**Computed shortest interatomic distance, minimum direct gap and c/a ratio, crystals that contain aluminium**

The table lists the shortest interatomic distance, minimum direct gap and c/a ratio of 8 crystals that contain aluminium, calculated with PBEsol in the unnamed code. Mean atomic mass is derived from the formula, not from the calculations.

```
crystal            shortest distance (Å)  minimum direct gap (eV)   c/a  mean atomic mass (u)
AlTlF4 (P4/mmm)                     1.78                      4.3  1.73                    51
LuAlO3 (P6_3/mmc)                   1.83                      3.8  3.41                    50
Al2O3 (corundum)                    1.86                      6.0  2.73                    20
AlZnInO4 (R3m)                      1.88                      1.8  7.87                    39
AlN (wurtzite)                      1.89                      4.1  1.60                    20
Al3BC (P6_3/mmc)                    2.00                      1.6  3.30                    21
Al2CdS4 (I-4)                       2.26                      2.9  1.84                    42
AlAs (wurtzite)                     2.46                      1.7  1.64                    51
```

Crystals with a larger minimum direct gap mostly have a smaller shortest interatomic distance. The tendency does not hold for Al2O3 and AlTlF4. Although Al2O3 has the larger minimum direct gap, 6.0 eV against 4.3 eV, its shortest interatomic distance of 1.86 Å is larger than the 1.78 Å of AlTlF4. Of all entries, Al2O3 has the largest minimum direct gap (6.0 eV). The smallest belongs to Al3BC (1.6 eV).